# Density of states near the Fermi level and volume per atom of crystals that contain bismuth

For 15 crystals that contain bismuth, the table reports the density of states near the Fermi level and volume per atom. These are calculated values: the unnamed code was used with PBEsol throughout. Please keep in mind that the mean atomic mass follows from the formula alone and did not come out of the calculations.

```
crystal       structure  DOS within 0.2 eV of the Fermi level (states/eV per atom)  mean atomic mass (u)  volume per atom (Å³)
LaBi          rock salt                                                        0.2                   174                35.242
Ag3AuBi3Sb         Pmm2                                                        0.4                   159                24.326
AgSnBi             R-3m                                                        0.3                   145                28.001
NiAuSn6Bi2           C2                                                        0.5                   139                24.632
In2AuBiSe2        I-4m2                                                        0.2                   132                30.474
CaHgBiF          P4/nmm                                                        0.2                   117                22.608
Zn2Bi          I4_1/amd                                                        0.4                   113                19.779
GaIn4Bi2P3         Imm2                                                        0.1                   104                28.772
Sr2Ti2Bi2OF2     I4/mmm                                                        0.4                    83                19.818
PrBi2ClO4        P4/mmm                                                        1.1                    82                16.830
NbPb2BiO6        P4/mmm                                                        0.2                    81                14.979
RuBiO3              R3c                                                        0.6                    72                11.779
Al4GaBiAs4          R3m                                                        0.1                    69                24.400
SrTiBi2O6        P4/mmm                                                        0.4                    65                15.748
K2NbBiO6           Pmm2                                                        0.2                    48                13.774
```

LaBi has the largest volume per atom in this set, 35.242 Å³, while RuBiO3 has the smallest, 11.779 Å³. In most cases, a crystal whose volume per atom is larger also has a mean atomic mass that is higher, although there are exceptions. GaIn4Bi2P3 and Ag3AuBi3Sb go against this tendency. The volume per atom of GaIn4Bi2P3 (28.772 Å³) is larger than that of Ag3AuBi3Sb (24.326 Å³), yet its mean atomic mass (104 u) is lower than the mean atomic mass of Ag3AuBi3Sb (159 u). Although Ag3AuBi3Sb and Al4GaBiAs4 are almost equal in volume per atom (24.326 Å³ against 24.400 Å³), the mean atomic mass of Ag3AuBi3Sb is 159 u and that of Al4GaBiAs4 is 69 u. If the table is split into the 6 crystals that contain oxygen and the rest, the mean volume per atom is 15.488 Å³ for the first group and 26.470 Å³ for the second.